**Table of mean nearest-neighbour distance and surface energy for films with (11-20) faces that contain platinum**

The table below lists the mean nearest-neighbour distance and surface energy of 13 films with (11-20) faces that contain platinum, calculated with MACE-MPA-0 in MACE.

| crystal | crystal structure | film | mean nearest-neighbour distance (Å) | surface energy (J/m²) |
|---|---|---|---|---|
| Rb4PdPtC4(11-20) | P-3m1 | 8.0 Å | 2.1104 | 0.37 |
| PtSn(11-20) | NiAs type | 4.1 Å | 2.7012 | 0.77 |
| PtTe(11-20) | R-3m | 7.9 Å | 2.6026 | 0.77 |
| CuPtSn2(11-20) | P-3m1 | 6.2 Å | 2.6723 | 0.79 |
| NiPt(11-20) | WC type | 5.4 Å | 2.4853 | 1.86 |
| Ti2NiPtGe2(11-20) | R3m | 4.1 Å | 2.3635 | 1.59 |
| AuPt(11-20) | WC type | 7.0 Å | 2.6959 | 1.35 |
| PtTe2(11-20) | CdI2 type | 8.1 Å | 2.6278 | 0.67 |
| CoNiPt(11-20) | P3m1 | 5.2 Å | 2.4375 | 2.05 |
| CoPt(11-20) | R-3m | 8.1 Å | 2.5468 | 2.07 |
| CoCuPt(11-20) | P3m1 | 6.6 Å | 2.4660 | 1.79 |
| MnAlPt(11-20) | P6_3/mmc | 6.4 Å | 2.5743 | 1.48 |
| GaCuPtAs(11-20) | P3m1 | 5.7 Å | 2.4819 | 0.75 |

In terms of surface energy, CoPt(11-20) comes out on top with 2.07 J/m², and Rb4PdPtC4(11-20) at the bottom with 0.37 J/m². The values of surface energy show no clear dependence on mean nearest-neighbour distance here.